This table gives calculated values of the mean nearest-neighbour distance, Young's modulus and elastic constant C11 for 12 crystals of the Cu3Au type. All calculations were carried out with PBE in GPAW.

| crystal | mean nearest-neighbour distance (Å) | Young's modulus (GPa) | C11 (GPa) |
|---|---|---|---|
| NbCo3 | 2.57 | 338.12 | 368 |
| Fe3Ge | 2.58 | 187.99 | 230 |
| MnCu3 | 2.62 | 125.89 | 153 |
| NbRh3 | 2.76 | 367.29 | 395 |
| NbIr3 | 2.77 | 505.63 | 521 |
| Mg3Pd | 2.97 | 74.99 | 77 |
| Mg3Sc | 3.19 | 43.55 | 47 |
| InCd3 | 3.22 | 11.89 | 59 |
| Mg3Bi | 3.26 | 36.07 | 52 |
| YIn3 | 3.28 | 67.12 | 88 |
| YSn3 | 3.33 | 47.66 | 70 |
| NaPb3 | 3.49 | 31.35 | 44 |

As the mean nearest-neighbour distance becomes larger, the Young's modulus mostly becomes lower, with some exceptions. The trend does not hold everywhere. Compare NbIr3 and Fe3Ge, with a mean nearest-neighbour distance of 2.77 Å and 2.58 Å respectively. Although NbIr3 has the larger mean nearest-neighbour distance, its Young's modulus of 505.63 GPa is higher than the 187.99 GPa found for Fe3Ge. At the top of the range for mean nearest-neighbour distance is NaPb3, with 3.49 Å. At the bottom is NbCo3, with 2.57 Å. The mean nearest-neighbour distance increases steadily along the series NbCo3 2.57 Å, NbRh3 2.76 Å, NbIr3 2.77 Å, in which a single element is replaced by the next one down its group.